### Maximum gap near the Fermi level, change in volume per atom and maximum atomic spin moment for a set of point defects in crystals that contain gallium

Listed here are 9 point defects in crystals that contain gallium together with their maximum gap near the Fermi level, change in volume per atom and maximum atomic spin moment. The calculations used r2SCAN+rVV10 as implemented in the unnamed plane-wave code.

| crystal | crystal structure | defect | max. gap near the Fermi level (eV) | change in volume (%) | max. spin moment of an atom (μB) |
|---|---|---|---|---|---|
| YGa2N3 | P3m1 | Mn-doped, cell of 24 atoms | 0.318 | 0.280 | 3.25 |
| Ti2GaPt2Sb | I-42d | V-doped, cell of 24 atoms | 0.325 | -0.242 | 1.54 |
| GaSb | zinc blende | Mn-doped, cell of 32 atoms | 0.384 | 0.138 | 4.20 |
| MnGa2Se4 | I-4 | Cr-doped, cell of 35 atoms | 0.565 | 0.265 | 4.42 |
| GaP | wurtzite | Ti-doped, cell of 36 atoms | 0.800 | 0.810 | 0.73 |
| GaN | zinc blende | Au-doped, cell of 32 atoms | 0.950 | 2.033 | 0.46 |
| GaInO3 | P6_3/mmc | 16.7% Pb | 1.087 | 2.061 | 0.20 |
| AlGaIn2O6 | R3 | Hg-doped, cell of 40 atoms | 1.546 | 3.391 | 0.19 |
| NbGaO4 | C2/m | 25% Zn | 3.473 | 0.889 | 0.25 |

Of all entries, Hg-doped AlGaIn2O6 has the largest change in volume per atom (3.391 %) and V-doped Ti2GaPt2Sb the smallest (-0.242 %). On the whole, change in volume per atom runs against maximum atomic spin moment: where the maximum atomic spin moment is larger, the change in volume per atom tends to be smaller. The trend does not hold for Cr-doped MnGa2Se4 and V-doped Ti2GaPt2Sb. Although the maximum atomic spin moment of Cr-doped MnGa2Se4 is larger (4.42 μB versus 1.54 μB), its change in volume per atom is larger (0.265 % versus -0.242 %).